**Calculated volume per atom and band gap for crystals that contain oxygen**

The volume per atom and band gap given here for 10 crystals that contain oxygen were obtained by calculation, using PBE as implemented in VASP 6.6.1. The column with the mean atomic mass is derived from the formula of each crystal rather than calculated.

| crystal | mean atomic mass (u) | volume per atom (Å³) | band gap (eV) |
|---|---|---|---|
| KClO4 (F-43m) | 23.1 | 18.52 | 5.1 |
| WPb2O5 (C2/m) | 84.8 | 18.81 | 3.1 |
| CaZr2SnO6 (P4/mmm) | 43.7 | 14.34 | 2.6 |
| Hf3GeO8 (Amm2) | 61.3 | 11.99 | 2.4 |
| KLaPdO3 (C2/m) | 55.4 | 16.56 | 0.3 |
| Sr2NiIrO6 (I4/m) | 52.2 | 12.45 | 0.0 |
| Ca2Au3Sb3O8 (R32) | 72.8 | 15.31 | 0.0 |
| FeO (rock salt) | 35.9 | 10.00 | 0.0 |
| ZrTi2NbO8 (P-1) | 34.0 | 11.65 | 0.0 |
| LiScCr2O4 (Pmmm) | 27.5 | 10.63 | 0.0 |

Crystals with a larger band gap mostly have a larger volume per atom as well, though not in every case. Not every pair follows the trend. Hf3GeO8, whose band gap is larger than that of Ca2Au3Sb3O8 (2.4 eV versus 0.0 eV), has a volume per atom of 11.99 Å³, which is smaller than the 15.31 Å³ found for Ca2Au3Sb3O8.